Point defects in crystals that contain silicon: density of states near the Fermi level, outward shift of the neighbours and maximum shift of a host atom

Using VASP, the density of states near the Fermi level, outward shift of the neighbours and maximum shift of a host atom were calculated at the PBEsol level for 11 point defects in crystals that contain silicon, and the values are summarised in the following table.

```
crystal      crystal structure                                                             defect  DOS within 0.4 eV of the Fermi level (states/eV per atom)  mean outward shift of neighbours (Å)  max. shift of a host atom (Å)
W4MoSi10                  Immm                   Mo-on-W antisite (site 1 of 2), cell of 30 atoms                                                      0.124                                -0.003                           0.00
MgIr2Si                Heusler                                Mg-on-Si antisite, cell of 32 atoms                                                      0.152                                 0.079                           0.08
WMoSi4                    C2/m                                       Mo vacancy, cell of 35 atoms                                                      0.136                                -0.044                           0.08
CoNi2Si6                  Immm                                Si-on-Ni antisite, cell of 36 atoms                                                      0.257                                 0.096                           0.11
CoNiSi4                   R-3m                                Si-on-Co antisite, cell of 24 atoms                                                      0.259                                 0.112                           0.12
Co3NiSi8                  R-3m                         Si vacancy (site 4 of 4), cell of 35 atoms                                                      0.300                                -0.023                           0.12
PdSi                      Pnma                                Si-on-Pd antisite, cell of 32 atoms                                                      0.317                                 0.014                           0.13
NbSiC2                    P3m1                         Nb vacancy (site 2 of 2), cell of 31 atoms                                                      0.275                                 0.043                           0.14
Ti2SiGe                  P-6m2                                       Ge vacancy, cell of 35 atoms                                                      0.679                                -0.148                           0.19
Ni3PdRu4Si4                 Pm  Pd-on-Si antisite (next to 2 Ni, 2 Pd and 5 Ru), cell of 24 atoms                                                      0.818                                 0.060                           0.22
Si2Sn                     P3m1                         Sn vacancy (site 1 of 4), cell of 35 atoms                                                      0.225                                -0.800                           0.84
```

Of the crystals considered, the Sn vacancy in Si2Sn has the largest maximum shift of a host atom, at 0.84 Å, whereas the Mo-on-W antisite in W4MoSi10, at 0.00 Å, has the smallest. Crystals with a higher density of states near the Fermi level generally have a larger maximum shift of a host atom as well. The comparison of the Si vacancy in Co3NiSi8 with the Sn vacancy in Si2Sn runs counter to this trend. Although the Si vacancy in Co3NiSi8 has the higher density of states near the Fermi level of the two (0.300 states/eV per atom against 0.225 states/eV per atom), its maximum shift of a host atom is smaller (0.12 Å against 0.84 Å).